Calculated elastic constant C13 and lattice parameter a for crystals of space group P3m1 that contain nitrogen

We run PET-OMAD-S calculations in UPET 0.3.1 on 19 crystals of space group P3m1 that contain nitrogen and collect their elastic constant C13 and lattice parameter a in the table below.

```
crystal     C13 (GPa)  a (Å)
Al3In3P2N4         79  3.560
Ga5InAs5N          38  3.926
AlInSbN            42  3.888
W5MoN6            249  2.880
TaWMo3N5          245  2.870
Al2GaAs2N          53  3.709
TaNbVN3           153  2.875
Al3P2N             62  3.600
TaV2RuCN3         187  2.820
Zr2HfC2N          138  3.260
Hf3VC2N2           99  3.049
AlIn5N6            94  3.464
ZrHf2C2N          142  3.248
GaB2SbN2           73  3.191
GaInAs2N4          74  3.565
ScAlB2N4          134  2.912
Al4Ga2P5N          50  3.753
GaBPN              53  3.184
Zr2VCN2           176  3.154
```

Elastic constant C13 and lattice parameter a tend to pull in opposite directions here: a higher elastic constant C13 usually comes with a smaller lattice parameter a. Compare Al3In3P2N4 with GaBPN. With 79 GPa against 53 GPa, Al3In3P2N4 has the higher elastic constant C13, yet its lattice parameter a of 3.560 Å comes out larger than the 3.184 Å we find for GaBPN.

The elastic constant C13 runs from 38 GPa for Ga5InAs5N up to 249 GPa for W5MoN6. If we split the table, the 3 crystals that contain tantalum average 195 GPa in elastic constant C13, while the rest average 97 GPa.

These results leave open whether every crystal in the list can be made, and some of them exist only on paper.